Results for crystals of space group I-4m2: volume per atom and minimum optical phonon frequency

The table below lists the volume per atom and minimum optical phonon frequency of 16 crystals of space group I-4m2, calculated with SevenNet-l3i5 in SevenNet.

```
crystal,volume per atom (Å³),min. optical phonon at Γ (cm⁻¹)
ScAgSO,16.209,-298.1
InGeSbS4,23.076,-191.5
HfTiO4,12.959,-125.6
ZrSiO4,11.852,-116.0
Li2YInO4,12.165,-57.9
CoNi2Pd3Si3,14.376,-46.3
CoNi2Ru3Si3,13.679,34.2
Al5In2P7,22.353,55.1
Hf2SiSnO8,12.192,66.2
Al2BSb3,25.992,70.4
AlCuAg2,15.662,88.2
Al3As2P,22.473,94.1
ZrHf2NbN4,11.662,104.1
CoCuPt2,13.660,104.7
NdFeCoGe2,16.766,115.9
MgZn2O3,12.336,117.7
```

The largest volume per atom in the table belongs to Al2BSb3 (25.992 Å³), whereas the smallest volume per atom is found for ZrHf2NbN4 (11.662 Å³). Knowledge of the volume per atom of a crystal in this table gives little indication of its minimum optical phonon frequency. With a volume per atom of 12.165 Å³, Li2YInO4 is nearly matched by MgZn2O3 (12.336 Å³) in this respect, yet the minimum optical phonon frequency differs markedly, being -57.9 cm⁻¹ for Li2YInO4 and 117.7 cm⁻¹ for MgZn2O3.

Negative entries in the phonon frequency table represent imaginary frequencies. Their presence shows that the structure, as given, is not stable. These calculations do not establish that each of the crystals can be prepared, and some have so far been described only on paper.